### Mean nearest-neighbour distance, density and formation energy across crystals that contain titanium

We calculated the mean nearest-neighbour distance, density and formation energy of 12 crystals that contain titanium with PBEsol, using GPAW 26.7.0, and collected the results in the table below.

```
crystal     structure  mean nearest-neighbour distance (Å)  density (g/cm³)  formation energy (eV/atom)
TiNbV2Se8        Cmm2                                 2.44             5.72                      -0.695
Ba2TiSnO6        P4mm                                 2.14             6.64                      -2.748
TiPdSi2          Pmmm                                 2.62             6.29                      -0.596
Mg2HfTiO6      P4/mmm                                 2.07             5.01                      -2.569
TiNb2N3        I4/mmm                                 2.13             7.55                      -1.439
Mg2TiO4         I-42d                                 1.87             3.01                      -2.842
Ti3AlN          Pm-3m                                 2.22             4.48                      -1.032
TiMnO3           Imma                                 1.97             4.82                      -2.311
Ti2GeC       P6_3/mmc                                 2.26             5.75                      -0.900
Ti3Ga        P6_3/mmc                                 2.77             5.62                      -0.349
TiZn2        P6_3/mmc                                 2.59             6.88                      -0.199
Ti3Ni      Cu3Au type                                 2.75             5.74                      -0.091
```

The formation energy is highest for Ti3Ni (-0.091 eV/atom) and lowest for Mg2TiO4 (-2.842 eV/atom). There is a clear tendency here. Where the mean nearest-neighbour distance is larger, the formation energy is usually higher too.

The tendency does not hold for Ba2TiSnO6 and TiMnO3. With 2.14 Å, Ba2TiSnO6 has a larger mean nearest-neighbour distance than TiMnO3 (1.97 Å), while its formation energy, -2.748 eV/atom, is lower than that of TiMnO3 (-2.311 eV/atom). Crystals that contain oxygen (4 of them) average -2.618 eV/atom in formation energy, against -0.663 eV/atom for the remainder. Ba2TiSnO6 and TiNb2N3 have nearly the same mean nearest-neighbour distance (2.14 Å and 2.13 Å) but clearly different formation energy (-2.748 eV/atom and -1.439 eV/atom).